**Point defects in crystals that contain silicon: distance to the site's neighbours, gap between filled and empty levels and change in volume per atom**

Each row holds one of 8 point defects in crystals that contain silicon, with its distance to the site's neighbours, gap between filled and empty levels and change in volume per atom as calculated by PBEsol in the unnamed plane-wave code.

```
crystal     crystal structure                                                               defect  mean distance to neighbours (Å)  gap between filled and empty levels (eV)  change in volume (%)
Si                    diamond                                           Au-doped, cell of 54 atoms                             2.40                                     0.000                  0.18
SiGe4                   I-4m2                                            P-doped, cell of 30 atoms                             2.42                                     0.000                  0.21
TiSi2O6                  C222                                                              4.17% N                             1.68                                     0.379                  0.59
Cu2SiS3                    Cc                                                                25% V                             2.23                                     0.066                  0.60
Si6Ge3Sn2C                 P1                                           Sb-doped, cell of 48 atoms                             2.64                                     0.000                  0.97
ZrSiO4                 I4_1/a                                                              12.5% N                             1.74                                     0.796                  1.62
SiGeO4                   Cmmm  Ag-doped, −1.5% biaxial strain in the (001) plane, cell of 48 atoms                             1.99                                     0.099                  1.90
Si2Ge3SnN8                R3m                                           Sb-doped, cell of 28 atoms                             2.10                                     0.000                  4.76
```

For the 3 crystals that contain oxygen, the gap between filled and empty levels averages 0.425 eV, compared with 0.013 eV for the rest. The data show a tendency for the gap between filled and empty levels to fall as the distance to the site's neighbours rises, so crystals with a larger distance to the site's neighbours mostly show a smaller gap between filled and empty levels. The tendency does not hold for Cu2SiS3 with 25% V and Sb-doped Si2Ge3SnN8. Although Cu2SiS3 with 25% V has a larger distance to the site's neighbours (2.23 Å, against 2.10 Å for Sb-doped Si2Ge3SnN8), its gap between filled and empty levels of 0.066 eV is larger than the 0.000 eV of Sb-doped Si2Ge3SnN8.